Calculated density and volume per atom for crystals of four elements

None of the values in this table are measured. The density and volume per atom of these 9 crystals of four elements come from PET-MAD-S 1.6 calculations carried out in UPET. Unlike the other columns, the mean atomic mass needs no calculation, since the formula alone fixes it.

| crystal | density (g/cm³) | volume per atom (Å³) | mean atomic mass (u) |
|---|---|---|---|
| InHClF (Pmmm) | 3.574 | 19.779 | 42.57 |
| LiNiClO6 (P312) | 3.856 | 9.429 | 21.90 |
| TaNbV2O10 (Pm) | 4.872 | 13.042 | 38.27 |
| Y3Sc6GaN10 (Amm2) | 5.018 | 12.346 | 37.31 |
| CdSnAsP (R3m) | 5.149 | 27.175 | 84.25 |
| Ga2InSb2As (P3m1) | 5.491 | 28.867 | 95.45 |
| Li3AgPd2H4 (Amm2) | 5.584 | 10.277 | 34.56 |
| Hg4TeSe2S (Pm) | 7.693 | 30.218 | 140.00 |
| Cd3Pb3B2C2 (P-6m2) | 8.577 | 19.448 | 100.45 |

- On the whole, volume per atom and mean atomic mass move in the same direction here. Crystals with a larger volume per atom mostly show a higher mean atomic mass.
- A counterexample is CdSnAsP, which has a larger volume per atom than Cd3Pb3B2C2 (27.175 Å³ against 19.448 Å³) and still a mean atomic mass that is lower (84.25 u against 100.45 u).
- The volume per atom hardly differs between InHClF (19.779 Å³) and Cd3Pb3B2C2 (19.448 Å³). The mean atomic mass, on the other hand, does: 42.57 u against 100.45 u.